**Crystals that contain nickel: formation energy and volume per atom**

We calculate the formation energy and volume per atom of 9 crystals that contain nickel with PBEsol, using SIESTA 5.4.2, and collect the results in the table below. The mean atomic mass is not a calculated result. It follows from the formula.

| crystal | structure | mean atomic mass (u) | formation energy (eV/atom) | volume per atom (Å³) |
|---|---|---|---|---|
| NiPdSi2 | P2_1/m | 55 | -0.565 | 13.28 |
| LaNi2Sn2 | I4/mmm | 99 | -0.471 | 20.43 |
| InNiCuSb | Pm | 90 | 0.007 | 16.98 |
| NiAg2PtMo4 | Pmm2 | 107 | 0.225 | 14.84 |
| Ni2Si | P6_3/mmc | 48 | -0.594 | 10.70 |
| NiAs | NiAs type | 67 | -0.226 | 14.09 |
| BaNi2GeAs | C2/m | 80 | -0.587 | 19.23 |
| MgTi2NiO6 | R3 | 27 | -2.696 | 10.05 |
| ZrNiGe2 | P4/nmm | 74 | -0.634 | 15.92 |

The table places NiAg2PtMo4 at one end of the formation energy range, with 0.225 eV/atom, and MgTi2NiO6 at the other, with -2.696 eV/atom. Crystals with a higher mean atomic mass mostly have a higher formation energy as well. The tendency does not hold for BaNi2GeAs and NiAs. With 80 u against 67 u, BaNi2GeAs has the higher mean atomic mass, yet its formation energy (-0.587 eV/atom) is lower than that of NiAs (-0.226 eV/atom).

The calculations do not establish that each crystal can be made, and a few of them exist only on paper.